This table covers 10 crystals of space group Pm that contain sulfur. For each crystal it gives the effective electron mass and volume per atom. The values come from calculations with r2SCAN+rVV10 in VASP 6.6.1.

| crystal | electron mass (mₑ) | volume per atom (Å³) |
|---|---|---|
| Pb8Te3Se4S | 0.156 | 30.9 |
| Sn4Te2SeS | 0.230 | 29.3 |
| Pb4TeSe2S | 0.344 | 30.2 |
| WMo3Te3Se3S2 | 0.692 | 21.9 |
| Ge4Se3S | 0.262 | 23.1 |
| Ge8Te3Se4S | 0.262 | 25.2 |
| W4Te3Se4S | 0.478 | 22.4 |
| Sn4TeSeS2 | 0.275 | 27.5 |
| PtSnSe2S2 | 0.452 | 22.3 |
| Ge4TeSeS2 | 0.426 | 23.6 |

No crystal in the table has a volume per atom above that of Pb8Te3Se4S, which is 30.9 Å³. No crystal has one below that of WMo3Te3Se3S2, which is 21.9 Å³. Crystals with a larger volume per atom mostly have a smaller effective electron mass. Not every pair follows the trend. For Pb4TeSe2S, the volume per atom is 30.2 Å³ and the effective electron mass is 0.344 mₑ. For Ge4Se3S, they are 23.1 Å³ and 0.262 mₑ. So Pb4TeSe2S has the larger volume per atom but the larger effective electron mass.